The density and volume per atom shown for these 10 crystals of space group P4/mmm are calculated values, obtained with PBE in VASP. Mean atomic masses are fixed by the formula alone and are not outputs of the calculations.

| crystal | density (g/cm³) | mean atomic mass (u) | volume per atom (Å³) |
|---|---|---|---|
| Eu2MgSb2 | 3.5 | 114.35 | 53.8 |
| Na | 1.0 | 22.99 | 40.0 |
| NaTmI4 | 5.0 | 116.59 | 38.5 |
| KPrBr4 | 4.0 | 83.27 | 34.7 |
| SrTlW | 7.6 | 158.61 | 34.5 |
| Mg3Te2O | 4.3 | 57.35 | 22.2 |
| AgAu | 14.2 | 152.42 | 17.8 |
| PtIr2 | 20.2 | 193.17 | 15.9 |
| TaNb2O5 | 9.2 | 55.84 | 10.1 |
| HfHF3 | 8.6 | 47.30 | 9.2 |

Of all the crystals listed, PtIr2 has the highest density (20.2 g/cm³) and Na the lowest density (1.0 g/cm³). Sorting the table by volume per atom reveals a broad trend: crystals with a larger volume per atom mostly have a lower density. One pair that goes against it is AgAu and HfHF3. Although AgAu has the larger volume per atom, 17.8 Å³ compared with 9.2 Å³, its density of 14.2 g/cm³ is higher than the 8.6 g/cm³ of HfHF3. Although AgAu has the larger volume per atom, it is denser than HfHF3. Its mean atomic mass of 152.42 u, against 47.30 u for HfHF3, accounts for this fully, since density is mean atomic mass over volume per atom. Compared with measurements, PBE usually gives slightly larger volumes and hence slightly lower densities.